For 11 crystals that contain aluminium, mean nearest-neighbour distance, minimum direct gap and effective hole mass were calculated with PBEsol, using Quantum ESPRESSO 7.5. The results are collected below. The mean atomic mass is not a calculated result. It follows from the chemical formula.

| crystal | structure | mean nearest-neighbour distance (Å) | minimum direct gap (eV) | mean atomic mass (u) | hole mass (mₑ) |
|---|---|---|---|---|---|
| ScAlN2 | Pca2_1 | 1.941 | 1.5 | 24.99 | 0.54 |
| LaAlPbO4 | I4mm | 2.092 | 2.4 | 62.44 | 0.63 |
| YScAl2O6 | P-3m1 | 1.919 | 4.2 | 28.38 | 1.15 |
| Al2GaSb2As | Imm2 | 2.531 | 0.5 | 73.69 | 0.13 |
| Al3GaSb4 | I-42m | 2.654 | 1.0 | 79.71 | 0.14 |
| AlGaIn2P4 | P-4m2 | 2.417 | 1.3 | 56.28 | 0.20 |
| AlIn3N4 | Pc | 2.016 | 0.4 | 53.43 | 0.25 |
| GaAl3N4 | P3m1 | 1.903 | 3.3 | 25.84 | 0.71 |
| InAlN2 | Pca2_1 | 1.955 | 1.5 | 42.45 | 0.58 |
| YScAl2O6 | R3 | 1.928 | 4.8 | 28.38 | 1.04 |
| GaAl3As4 | I-42m | 2.458 | 1.4 | 56.29 | 0.19 |

Most crystals with a higher mean atomic mass also have a larger mean nearest-neighbour distance, with some exceptions. YScAl2O6 (P-3m1) and ScAlN2 go against this. YScAl2O6 (P-3m1) has the higher mean atomic mass (28.38 u against 24.99 u), yet its mean nearest-neighbour distance, 1.919 Å, is smaller than that of ScAlN2, 1.941 Å. No crystal in the table exceeds the mean nearest-neighbour distance of Al3GaSb4, 2.654 Å, and none falls below that of GaAl3N4, 1.903 Å.